The calculations used PBE+U as implemented in VASP. They were carried out for 18 crystals of space group Cmce. The table gives the resulting formation energy, maximum atomic spin moment and volume per atom. The column of mean atomic mass was not calculated. It is derived from each formula.

```
crystal	formation energy (eV/atom)	mean atomic mass (u)	max. spin moment of an atom (μB)	volume per atom (Å³)
Mg2V2CrO8	-2.59	25.42	3.6	11.68
Ca2MnF6	-3.65	27.68	4.7	13.29
Ca4Cr2O7	-2.87	28.95	2.9	12.96
Ca4Ni2O7	-2.40	29.98	1.2	12.40
Mn2Fe3O8	-1.60	31.18	4.2	11.63
V2CoNi2O8	-1.89	31.25	2.7	11.24
Mn3Ni2O8	-1.59	31.55	3.1	10.76
KSrVO3	-2.48	37.61	1.8	17.24
Sr2MnF6	-3.73	38.24	4.7	14.63
KBaCrO3	-2.27	46.07	3.0	18.68
RbSrCoO3	-2.04	46.67	2.9	17.00
Ba2MnF6	-3.76	49.29	4.7	18.52
Ba2FeF6	-3.66	49.39	3.8	15.97
Sr2In2NiO6	-2.12	50.87	1.7	14.92
EuGeN2	-0.68	63.15	6.7	15.43
NiPb2F6	-2.51	65.23	1.8	16.24
CoPb2F6	-2.54	65.26	2.8	16.44
EuAuAs2	-0.54	124.69	6.7	23.12
```

Sorted by volume per atom, the table starts with Mn3Ni2O8 at 10.76 Å³. It ends with EuAuAs2 at 23.12 Å³. Where the volume per atom is larger, the mean atomic mass is mostly higher too.

KSrVO3 and Sr2In2NiO6 go against this tendency. KSrVO3 has the larger volume per atom, 17.24 Å³ against 14.92 Å³. Yet its mean atomic mass is lower, 37.61 u against 50.87 u. The series Ca2MnF6 13.29 Å³, Sr2MnF6 14.63 Å³, Ba2MnF6 18.52 Å³ follows one group of the periodic table downward. Each step raises the volume per atom. Taken together, the 3 crystals that contain barium average 17.72 Å³ in volume per atom. The remaining crystals average 14.60 Å³.